## Calculated energy of the first bright exciton and exciton binding energy for crystals of space group R3

We have now calculated the energy of the first bright exciton and exciton binding energy for 8 crystals of space group R3, using HSE06+BSE in VASP, and the results are collected in the table. Before these calculations, we relaxed all structures with HSE06.

| crystal | first bright exciton (eV) | binding energy of the lowest direct exciton (eV) |
|---|---|---|
| Mg2HfTiO6 | 4.5 | 1.238 |
| ZrTiZn2O6 | 4.3 | 0.879 |
| HfTiZn2O6 | 4.2 | 0.917 |
| TiZn2SnO6 | 4.1 | 0.810 |
| TiZn2GeO6 | 4.0 | 0.819 |
| LiTa2AgO6 | 3.6 | 0.392 |
| LiTaNbAgO6 | 3.4 | 0.460 |
| LiNb2AgO6 | 3.4 | 0.520 |

The mean energy of the first bright exciton is 4.2 eV among the 5 crystals that contain titanium and 3.5 eV among those that don't. On the whole, the exciton binding energy follows the energy of the first bright exciton upward, although some crystals may not fit the trend. A case that breaks the pattern is LiTa2AgO6 next to LiNb2AgO6. Its energy of the first bright exciton is higher, 3.6 eV compared with 3.4 eV, and still its exciton binding energy is smaller, 0.392 eV compared with 0.520 eV.